This table collects the Fermi velocity and maximum zone-centre phonon frequency without LO shift of 9 crystals with the rock-salt structure. The values come from SCAN calculations carried out in VASP 6.6.1.

| crystal | mean Fermi velocity (×10⁵ m/s) | max. phonon at Γ, no LO shift (cm⁻¹) |
|---|---|---|
| InS | 7.942 | 96.10 |
| CrC | 3.297 | 466.23 |
| TaC | 10.059 | 531.64 |
| InSe | 8.492 | 128.02 |
| VC | 4.926 | 519.77 |
| ZrN | 10.521 | 486.76 |
| SnP | 14.685 | 124.65 |
| BiTe | 13.528 | 104.38 |
| HfN | 11.306 | 497.12 |

The Fermi velocity ranges from 3.297 ×10⁵ m/s for CrC to 14.685 ×10⁵ m/s for SnP. Within this set, the Fermi velocity does not follow the maximum zone-centre phonon frequency without LO shift in any recognizable way. Crystals that contain carbon, 3 in number, show a mean Fermi velocity of 6.094 ×10⁵ m/s, while the others show 11.079 ×10⁵ m/s.